The table below lists the calculated minimum direct gap and density of 18 crystals of three elements, obtained with PBE in GPAW 26.7.0.

```
crystal   structure  minimum direct gap (eV)  density (g/cm³)
YAl2N3         Cmcm                     2.07             4.65
AlBiO3          R3c                     3.05             8.19
Zn3Se2S      P6_3mc                     1.32             4.78
Ba2SeO         P3m1                     2.23             4.17
Zr3Hf3N8       Imm2                     0.90             8.07
GeSiO3         Amm2                     3.00             4.04
K4CdAs2        R-3m                     0.70             2.52
K2HgO2       I4/mmm                     2.16             4.59
ScNbO4         Cmmm                     2.23             4.63
K2SnCl6      P4/mnc                     2.69             2.53
ZnPb2S3        P3m1                     1.58             5.42
GeSe2O6      P2_1/c                     3.67             4.07
TiSiO4         P2_1                     3.65             2.02
MgZnTe2        Cmmm                     1.55             4.27
Zr3HfO8       P-42m                     4.23             7.03
ScAlAs2         R3m                     1.71             3.53
BNO2           Pmm2                     0.44             2.48
Cs2TeI6       Fm-3m                     1.71             4.35
```

No clear connection between minimum direct gap and density can be read from these values.